Calculations with PBEsol in the unnamed code were carried out for 8 crystals that contain gallium, and the resulting electronic permittivity and formation energy are tabulated below.

```json
[
  {"crystal": "LuYGa2O6 (Imm2)", "electronic relative permittivity": 4.63, "formation energy (eV/atom)": -2.7264},
  {"crystal": "ScGaSiGeO7 (P1)", "electronic relative permittivity": 3.74, "formation energy (eV/atom)": -2.4951},
  {"crystal": "LuGaO3 (R-3c)", "electronic relative permittivity": 4.67, "formation energy (eV/atom)": -2.6754},
  {"crystal": "Al3GaHg2Se4 (Cm)", "electronic relative permittivity": 7.68, "formation energy (eV/atom)": -0.4591},
  {"crystal": "YV2GaO8 (I-4)", "electronic relative permittivity": 6.01, "formation energy (eV/atom)": -2.4932},
  {"crystal": "YGa4N5 (C2/m)", "electronic relative permittivity": 9.24, "formation energy (eV/atom)": -0.4497},
  {"crystal": "Al5GaAs3P3 (Cm)", "electronic relative permittivity": 9.33, "formation energy (eV/atom)": -0.4716},
  {"crystal": "Ga2TeS2 (I4_1md)", "electronic relative permittivity": 6.82, "formation energy (eV/atom)": -0.5739}
]
```

Crystals with a higher formation energy are generally found to have a higher electronic permittivity as well, although the trend is not followed in every case. An exception to this is found in ScGaSiGeO7 and LuYGa2O6. The formation energy of ScGaSiGeO7 is higher (−2.4951 eV/atom against −2.7264 eV/atom), yet its electronic permittivity is lower, at 3.74 compared with 4.63. A mean formation energy of −2.5975 eV/atom is obtained for the 4 crystals that contain oxygen, and one of −0.4886 eV/atom for the rest.